# Maximum zone-centre phonon frequency without LO shift, minimum optical phonon frequency and volume per atom computed for a set of crystals that contain nickel

This table gives computed maximum zone-centre phonon frequency without LO shift, minimum optical phonon frequency and volume per atom for 12 crystals that contain nickel. The calculations used MACE-MPA-0 as implemented in MACE.

| crystal | max. phonon at Γ, no LO shift (cm⁻¹) | min. optical phonon at Γ (cm⁻¹) | volume per atom (Å³) |
|---|---|---|---|
| Co2NiCu (Cmmm) | 273 | 92.6 | 11.2 |
| NiCu2Ag (P4mm) | 227 | 96.8 | 13.3 |
| Lu3YNi4Sb4 (P-43m) | 208 | 79.5 | 20.7 |
| Fe3Ni2Pt (C2/m) | 235 | 118.0 | 12.3 |
| CoNi2IrSi4 (Pm) | 395 | 107.3 | 12.7 |
| Ni2SeS (R-3m) | 210 | 80.0 | 14.3 |
| AlNiBN (P4/nmm) | 1259 | -339.9 | 9.2 |
| TiNi4SnO8 (F-43m) | 648 | 121.0 | 11.0 |
| Ni2Pd4Si3 (Amm2) | 368 | 75.8 | 13.3 |
| Fe6Co5Ni (Pmmm) | 265 | 124.1 | 11.7 |
| Nb3Ni4 (I4/mmm) | 204 | 88.5 | 14.1 |
| Fe2Ni5 (C2/m) | 244 | 116.2 | 11.2 |

Among these crystals, the maximum zone-centre phonon frequency without LO shift is highest for AlNiBN (1259 cm⁻¹). It is lowest for Nb3Ni4 (204 cm⁻¹). A higher maximum zone-centre phonon frequency without LO shift usually goes with a smaller volume per atom in this set. An exception appears for CoNi2IrSi4 and Fe2Ni5. Their maximum zone-centre phonon frequencies without LO shift are 395 cm⁻¹ and 244 cm⁻¹, so the maximum zone-centre phonon frequency without LO shift of CoNi2IrSi4 is higher. Their volumes per atom are 12.7 Å³ and 11.2 Å³, so the volume per atom of CoNi2IrSi4 is larger. The trend likewise fails for Ni2Pd4Si3 and Fe3Ni2Pt. With 368 cm⁻¹ against 235 cm⁻¹, Ni2Pd4Si3 has the higher maximum zone-centre phonon frequency without LO shift. The volume per atom of Ni2Pd4Si3 (13.3 Å³) is still larger than that of Fe3Ni2Pt (12.3 Å³). Lu3YNi4Sb4 and Nb3Ni4 nearly match in maximum zone-centre phonon frequency without LO shift (208 cm⁻¹ against 204 cm⁻¹). In volume per atom they differ clearly (20.7 Å³ against 14.1 Å³).

In the table, imaginary phonon frequencies are listed as negative values. Their presence shows that the structure is unstable as given. Calculations of this kind do not establish that each crystal can be made. Some of these crystals exist only on paper.